We report the minimum optical phonon frequency and Debye temperature of 8 crystals of space group Pm. Each value was calculated with PET-OMat-S, as implemented in UPET 0.3.1.

\begin{tabular}{lrr}
\hline
crystal & min. optical phonon at Γ (cm⁻¹) & elastic Debye temperature (K) \\
\hline
AlGaSbN & 54 & 306.77 \\
CdCu3O4 & 46 & 254.84 \\
CoNi2PdSi2Ge2 & 111 & 395.95 \\
ZrHf2NiSi4 & 88 & 341.15 \\
Hf3VB4 & 135 & 547.02 \\
Ni3PdRu4Si4 & 100 & 429.56 \\
Fe2Ni3Pd3 & 53 & 339.18 \\
Ni4Pt3RuSi8 & 74 & 365.67 \\
\hline
\end{tabular}

Values of the minimum optical phonon frequency lie between 46 cm⁻¹, for CdCu3O4, and 135 cm⁻¹, for Hf3VB4. Where the minimum optical phonon frequency is higher, the Debye temperature is usually higher too. AlGaSbN departs from this trend. Its minimum optical phonon frequency is higher than that of Fe2Ni3Pd3 (54 cm⁻¹ against 53 cm⁻¹), yet its Debye temperature is lower (306.77 K against 339.18 K).